## Calculated work function and maximum atomic spin moment for films that contain platinum

This memo covers 7 films that contain platinum. For each one the table gives the work function and maximum atomic spin moment, calculated with r2SCAN in VASP 6.6.1. Structural relaxation was done separately, with PBE, before the calculations reported here.

| crystal | crystal structure | film | work function (eV) | max. spin moment of an atom (μB) |
|---|---|---|---|---|
| Ni4Pt3(100) | C2/m | 16.0 Å | 5.1 | 1.01 |
| CoNiPt2(110) | Pmmm | 8.7 Å | 5.1 | 2.20 |
| Fe2Ni2Pt(100) | – | 7 Å, Pt at the surface | 4.8 | 3.16 |
| Fe3Pt(111) | Cu3Au type | 8.6 Å | 4.9 | 3.17 |
| Fe3Co2Pt(110) | P4/mmm | 7.8 Å | 4.9 | 3.21 |
| MnFeCoPt(110) | P4mm | 4.1 Å | 4.7 | 4.03 |
| MnPtSb(110) | half-Heusler | 6.6 Å | 4.6 | 4.20 |

Crystals with a larger work function tend to have a smaller maximum atomic spin moment, though not in every case. Not every crystal fits. Compared with Fe2Ni2Pt(100), Fe3Co2Pt(110) has a larger work function (4.9 eV versus 4.8 eV) but a larger maximum atomic spin moment (3.21 μB versus 3.16 μB). The 3 crystals that contain nickel have a mean work function of 5.0 eV. For the others the mean is 4.8 eV.